The table lists maximum gap near the Fermi level, distance to the site's neighbours and substitution energy for 8 germanium-doped crystals. All values were calculated with PBEsol in VASP.

```json
[
  {"crystal": "AlGaCu2O4", "crystal structure": "P-3m1", "defect": "Ge-doped, −1.2% biaxial strain in the (0001) plane, cell of 32 atoms", "max. gap near the Fermi level (eV)": 0.8, "mean distance to neighbours (Å)": 1.96, "substitution energy (eV)": 5.382},
  {"crystal": "Al2B3N5", "crystal structure": "Cm", "defect": "Ge-doped, cell of 30 atoms", "max. gap near the Fermi level (eV)": 2.5, "mean distance to neighbours (Å)": 1.87, "substitution energy (eV)": 4.404},
  {"crystal": "SiO2", "crystal structure": "P6_322", "defect": "Ge-doped, cell of 36 atoms", "max. gap near the Fermi level (eV)": 5.1, "mean distance to neighbours (Å)": 1.73, "substitution energy (eV)": 3.761},
  {"crystal": "Al4GaN5", "crystal structure": "R3m", "defect": "Ge-doped, cell of 40 atoms", "max. gap near the Fermi level (eV)": 3.1, "mean distance to neighbours (Å)": 1.88, "substitution energy (eV)": 2.154},
  {"crystal": "Al3Sb2P", "crystal structure": "I-4m2", "defect": "Ge-doped, cell of 30 atoms", "max. gap near the Fermi level (eV)": 0.8, "mean distance to neighbours (Å)": 2.52, "substitution energy (eV)": 1.444},
  {"crystal": "Al4BSbAs4", "crystal structure": "Cm", "defect": "Ge-doped, cell of 30 atoms", "max. gap near the Fermi level (eV)": 0.3, "mean distance to neighbours (Å)": 2.55, "substitution energy (eV)": 1.073},
  {"crystal": "ZnAg2SnS4", "crystal structure": "I-4", "defect": "Ge-doped, cell of 32 atoms", "max. gap near the Fermi level (eV)": 0.5, "mean distance to neighbours (Å)": 2.25, "substitution energy (eV)": 0.080},
  {"crystal": "MgTiIn2N4", "crystal structure": "P-6m2", "defect": "Ge-doped, cell of 32 atoms", "max. gap near the Fermi level (eV)": 0.4, "mean distance to neighbours (Å)": 1.90, "substitution energy (eV)": -0.626}
]
```

Look at maximum gap near the Fermi level and distance to the site's neighbours side by side. A larger maximum gap near the Fermi level usually comes with a smaller distance to the site's neighbours. One exception is Ge-doped Al3Sb2P compared with Ge-doped MgTiIn2N4. The maximum gap near the Fermi level of Ge-doped Al3Sb2P is larger (0.8 eV against 0.4 eV). Its distance to the site's neighbours, 2.52 Å, is still larger than the 1.90 Å of Ge-doped MgTiIn2N4.